Listed below are 16 crystals that contain chromium. Their volume per atom and maximum atomic spin moment were calculated in VASP 6.6.1 with PBEsol. The mean atomic mass is not a calculated result. It follows from the formula.

| crystal | structure | volume per atom (Å³) | max. spin moment of an atom (μB) | mean atomic mass (u) |
|---|---|---|---|---|
| K3NaCrCl6 | R-3m | 28.22 | 3.59 | 37 |
| ZrCrCN | P3m1 | 10.67 | 1.62 | 42 |
| CrFe4 | C2/m | 10.89 | 2.15 | 55 |
| MnCrBiP | P3m1 | 16.64 | 2.45 | 87 |
| MgCrO2 | P4/mmm | 10.02 | 1.91 | 27 |
| CrMoSb4 | P2/m | 22.49 | 2.56 | 106 |
| CrAgO2 | R3m | 11.40 | 2.73 | 48 |
| CsCrI3 | P6_3/mmc | 36.92 | 3.61 | 113 |
| MnCrNi2As2 | P-62m | 12.69 | 2.92 | 62 |
| Hf3CrN4 | P4/mmm | 10.83 | 2.57 | 80 |
| Li2Cr3TeO8 | R-3m | 10.78 | 2.67 | 30 |
| CrAu4 | C2/m | 16.44 | 3.45 | 168 |
| ZnCrFeNi | P4mm | 12.13 | 2.62 | 58 |
| V2CrInO8 | C2/m | 12.45 | 2.63 | 33 |
| Cr3WO8 | Cmmm | 9.99 | 2.49 | 39 |
| Cr2WMoN4 | Pmm2 | 9.06 | 0.94 | 55 |

Maximum atomic spin moment ranges from 0.94 μB for Cr2WMoN4 to 3.61 μB for CsCrI3. On the whole, the larger the maximum atomic spin moment, the larger the volume per atom. For Li2Cr3TeO8 the maximum atomic spin moment is larger than for MnCrBiP (2.67 μB, 2.45 μB), but the volume per atom is smaller (10.78 Å³, 16.64 Å³).